**Calculated density and volume per atom for crystals that contain sulfur**

For 9 crystals that contain sulfur, the table gives the density and volume per atom as calculated with r2SCAN+rVV10 using VASP. Mean atomic masses come from the chemical formulas, not from the calculations. These calculations say nothing about whether every crystal listed can be made, and some are known only on paper.

| crystal | mean atomic mass (u) | density (g/cm³) | volume per atom (Å³) |
|---|---|---|---|
| Sn3SO6 (Cmcm) | 48.42 | 4.9 | 16.4 |
| TaWTeS3 (P3m1) | 98.09 | 7.9 | 20.5 |
| VSnS4 (C2/m) | 49.65 | 4.0 | 20.7 |
| NbPtSe2S2 (P3m1) | 85.01 | 6.8 | 20.9 |
| PtSnSe2S2 (Pm) | 89.31 | 6.6 | 22.3 |
| Hg4SnTeS4 (R3m) | 117.69 | 8.6 | 22.7 |
| ZnCdSeS (Pmm2) | 72.21 | 5.1 | 23.7 |
| CdHg4S5 (I-4m2) | 107.51 | 7.0 | 25.7 |
| Sb4Te2Se3S (Cm) | 101.12 | 5.9 | 28.5 |

At 8.6 g/cm³, the density of Hg4SnTeS4 is the highest in the table. That of VSnS4, at 4.0 g/cm³, is the lowest. Where the mean atomic mass is higher, the density is usually higher as well.

Sb4Te2Se3S runs against this: its mean atomic mass is higher than that of NbPtSe2S2 (101.12 u against 85.01 u), yet its density is lower (5.9 g/cm³ against 6.8 g/cm³). Sb4Te2Se3S is less dense than NbPtSe2S2 although its atoms are heavier. The reason is the larger volume per atom, 28.5 Å³ against 20.9 Å³, since density is the mean atomic mass divided by the volume per atom. Averaged over the 3 crystals that contain tellurium, the density is 7.5 g/cm³, against 5.7 g/cm³ for the rest.